## Densities of states near the Fermi level for crystals that contain sodium

Below you will find 15 crystals that contain sodium. Their densities of states near the Fermi level were computed with PBEsol in VASP 6.6.1. We did not relax the structures with the same method. They had already been relaxed with PBE. We list the mean atomic mass for reference. It is obtained from the formula alone. Some of these crystals exist only on paper, and calculations of this kind do not show whether they can be made.

| crystal | structure | mean atomic mass (u) | DOS within 0.2 eV of the Fermi level (states/eV per atom) |
|---|---|---|---|
| Na4Ca2CS2 | P4/mmm | 27.6 | 1.0 |
| Na4Zn2CS2 | P4/mmm | 33.2 | 0.3 |
| NaLiMn2S4 | Pm | 33.5 | 0.5 |
| NaAlGe | P4/nmm | 40.9 | 0.2 |
| Na2WCl2F4 | P4/mmm | 41.9 | 0.9 |
| NaNbCrS4 | P2/m | 42.3 | 0.3 |
| Na4Cd2CS2 | P4/mmm | 43.7 | 0.4 |
| Na2Ga2SeS3 | Pm | 45.1 | 0.1 |
| NaFe2As2 | I4/mmm | 56.9 | 0.8 |
| NaLiMn2Se4 | Pm | 57.0 | 0.4 |
| Na2Ti2Sb2O | I4/mmm | 57.3 | 0.6 |
| Na2AgSn | P6_3/mmc | 68.1 | 0.6 |
| NaSn2As2 | R-3m | 82.1 | 0.3 |
| Na2CdPb | F-43m | 91.4 | 0.2 |
| NaTl | Fd-3m | 113.7 | 0.4 |

In this table there is no clear relation between mean atomic mass and density of states near the Fermi level.